## Crystals of three elements: calculated volume per atom, degree of spin polarisation near the Fermi level and net spin moment per atom

We computed the volume per atom, degree of spin polarisation near the Fermi level and net spin moment per atom of 6 crystals of three elements with LDA in the unnamed code. The values are listed below.

\begin{tabular}{lrrrr}
\hline
crystal & structure & volume per atom (Å³) & degree of spin polarisation (\%) & net moment per atom (μB) \\
\hline
HfVO4 & P-4m2 & 9.700 & 97.0 & 0.167 \\
MnNiS2 & R-3m & 13.138 & 4.3 & 0.751 \\
MnRuGe & P6\_3/mmc & 12.799 & 2.4 & 0.836 \\
Co5NiPd2 & P3m1 & 11.231 & 54.1 & 1.125 \\
Mn2FeCo & Pmmm & 10.391 & 24.9 & 1.532 \\
Fe5Co4Ni & P4/mmm & 10.565 & 72.3 & 2.049 \\
\hline
\end{tabular}

Looking down the table, one sees that the degree of spin polarisation near the Fermi level mostly runs opposite to the volume per atom: crystals with a larger volume per atom usually have a lower degree of spin polarisation near the Fermi level. MnNiS2 is an exception to this trend: its volume per atom is larger than that of MnRuGe (13.138 Å³ against 12.799 Å³), yet its degree of spin polarisation near the Fermi level is higher (4.3 % against 2.4 %). The mean volume per atom is 12.109 Å³ for the 3 crystals that contain manganese and 10.499 Å³ for all other entries.